## Results for crystals of space group Cm: minimum direct gap and effective hole mass

Computed values of the minimum direct gap and effective hole mass are given for 13 crystals of space group Cm. We used r2SCAN within GPAW 26.7.0.

| crystal | minimum direct gap (eV) | hole mass (mₑ) |
|---|---|---|
| TaNbAl2O8 | 4.338 | 2.753 |
| MgZrS3 | 0.745 | 1.315 |
| YSc3Al2N6 | 3.062 | 0.941 |
| AlInSe3 | 1.408 | 0.845 |
| Sc3AlIn3N7 | 1.758 | 0.747 |
| ZrSnPb2O6 | 3.023 | 0.690 |
| Mg4Te3S | 2.483 | 0.565 |
| GeSnC2 | 2.225 | 0.370 |
| Al4GaSb4As | 1.201 | 0.280 |
| Si13Ge | 0.965 | 0.212 |
| Al3Ga3SbAs5 | 0.960 | 0.197 |
| SnPb2Te2Se | 0.625 | 0.133 |
| AlGaIn4As6 | 0.462 | 0.085 |

The minimum direct gap spans from 0.462 eV for AlGaIn4As6 to 4.338 eV for TaNbAl2O8. In most cases, the crystals with a larger minimum direct gap also have a larger effective hole mass. Compare GeSnC2 with MgZrS3. The minimum direct gap is larger for GeSnC2 (2.225 eV against 0.745 eV). The effective hole mass is smaller for GeSnC2 (0.370 mₑ against 1.315 mₑ).